For 8 crystals that contain silicon, basal-plane thermal expansion coefficient at 300 K and bulk modulus were calculated with PBEsol, using Quantum ESPRESSO 7.5. The results are collected below.

```
crystal          basal-plane thermal expansion coefficient at 300 K (×10⁻⁶/K)  bulk modulus (GPa)
SiC (P6_3mc)                                                              2.2                 222
MgSiO3 (R-3)                                                              5.7                 200
ZrSiO (P4/nmm)                                                           10.7                 186
TaSiAs (P4/nmm)                                                           7.2                 175
TiSiSe (P4/nmm)                                                           6.9                 126
SiGe (P-3m1)                                                              3.5                  81
SiS2 (P3_221)                                                            19.2                  35
SiO2 (P4_32_12)                                                          23.8                  14
```

- The highest bulk modulus belongs to SiC with 222 GPa, the lowest bulk modulus to SiO2 with 14 GPa.
- In general, the basal-plane thermal expansion coefficient at 300 K decreases as the bulk modulus increases, though not in every case.
- ZrSiO and SiGe go against this. ZrSiO has the higher bulk modulus (186 GPa against 81 GPa), yet its basal-plane thermal expansion coefficient at 300 K, 10.7 ×10⁻⁶/K, is larger than that of SiGe, 3.5 ×10⁻⁶/K.